This page gives calculated outward shift of the neighbours, defect formation energy and maximum shift of a host atom for 14 sulfur vacancies. The calculations were done in VASP 6.6.1 at the PBE+D3(BJ) level.

| crystal | crystal structure | defect | mean outward shift of neighbours (Å) | defect formation energy (eV) | max. shift of a host atom (Å) |
|---|---|---|---|---|---|
| NbSnSeS3 | P3m1 | S vacancy (site 1 of 3), cell of 23 atoms | -0.03 | 1.8 | 0.7 |
| Sb2SeSI2 | Pmn2_1 | S vacancy, cell of 23 atoms | -0.17 | 1.6 | 0.5 |
| TaMoSeS3 | P3m1 | S vacancy (site 3 of 3), cell of 23 atoms | 0.15 | 3.2 | 0.3 |
| TaWSe2S2 | P3m1 | S vacancy (next to 3 Ta), cell of 23 atoms | -0.08 | 3.4 | 0.1 |
| GaIn3Se3S | P3m1 | S vacancy, cell of 31 atoms | -0.23 | 2.8 | 0.2 |
| ZrHf2TiS8 | P2/m | S vacancy (next to 2 Hf and 1 Ti), cell of 23 atoms | 0.10 | 3.7 | 0.2 |
| Al2SeS | P-6m2 | S vacancy, +1.5% biaxial strain in the (0001) plane, cell of 31 atoms | -0.15 | 4.0 | 0.1 |
| ZrHfTi2S8 | P2/m | S vacancy (next to 2 Hf and 1 Ti), cell of 23 atoms | 0.07 | 3.6 | 0.1 |
| ReMoSn2S8 | P3m1 | S vacancy (site 2 of 8), cell of 35 atoms | -0.10 | 1.2 | 0.2 |
| Sn4Se3S5 | Cm | S vacancy (site 5 of 5), cell of 23 atoms | 0.02 | 1.7 | 0.7 |
| Mo3SnS8 | P-6m2 | S vacancy (site 3 of 4), cell of 35 atoms | 0.02 | 3.5 | 0.1 |
| NbS2 | P6_3/mmc | S vacancy, cell of 23 atoms | 0.15 | 2.7 | 0.4 |
| TiS2 | CdI2 type | S vacancy, cell of 26 atoms | 0.29 | 2.3 | 0.3 |
| Nb2W2SeS7 | Pm | S vacancy (site 7 of 7), cell of 23 atoms | -0.02 | 3.5 | 0.1 |

- The S vacancy in Al2SeS comes out with the highest defect formation energy, at 4.0 eV, while the S vacancy in ReMoSn2S8 has the lowest defect formation energy, at 1.2 eV.
- There is a rough trend that the maximum shift of a host atom is smaller where the defect formation energy is higher.
- The S vacancy in ZrHf2TiS8 and the S vacancy in TaWSe2S2 go the other way. Although the defect formation energy of the S vacancy in ZrHf2TiS8 (3.7 eV) is higher than that of the S vacancy in TaWSe2S2 (3.4 eV), the maximum shift of a host atom of the S vacancy in ZrHf2TiS8 (0.2 Å) is larger than that of the S vacancy in TaWSe2S2 (0.1 Å).
- The mean defect formation energy is 2.0 eV for the 4 crystals that contain tin and 3.1 eV for all other crystals in the table.